Exercise: density, elastic constant C33 and elastic constant C11 for crystals of space group P3m1

This exercise uses 11 crystals of space group P3m1. Their density, elastic constant C33 and elastic constant C11 come from calculations with PET-MAD-S 1.6 in UPET.

| crystal | density (g/cm³) | C33 (GPa) | C11 (GPa) |
|---|---|---|---|
| ZnCdTeSe | 5.563 | 90.5 | 74.0 |
| GaBSbP | 5.054 | 225.8 | 181.9 |
| ZnPbSe2 | 5.905 | 35.0 | 60.5 |
| Cd5HgTe4Se2 | 5.974 | 69.2 | 55.0 |
| Al5InP2N4 | 3.664 | 134.0 | 200.7 |
| Si3Ge2Sn3C4 | 5.369 | 174.5 | 186.8 |
| MgZn2Te2Se | 4.826 | 89.0 | 75.3 |
| ScAl2GaN4 | 4.013 | 309.8 | 318.3 |
| Ge2Pb9C | 8.142 | 54.4 | 44.8 |
| Ga5In3As4N4 | 5.935 | 175.8 | 122.7 |
| Hg6Se5S | 7.730 | 80.7 | 67.1 |

Sort the crystals by density. The elastic constant C11 then mostly falls. So a higher density tends to mean a lower elastic constant C11. Not every pair follows the trend. Take Si3Ge2Sn3C4 and MgZn2Te2Se, with a density of 5.369 g/cm³ and 4.826 g/cm³. The elastic constant C11 values are 186.8 GPa and 75.3 GPa. So the elastic constant C11 of Si3Ge2Sn3C4 is higher, against the trend. Ge2Pb9C has the highest density in the table, 8.142 g/cm³. The lowest density belongs to Al5InP2N4, with 3.664 g/cm³. On average, the density is 4.537 g/cm³ for the crystals that contain nitrogen, of which there are 3. It is 6.070 g/cm³ for the rest.

A calculation like this does not show that a crystal can be made. Some of these crystals exist only on paper.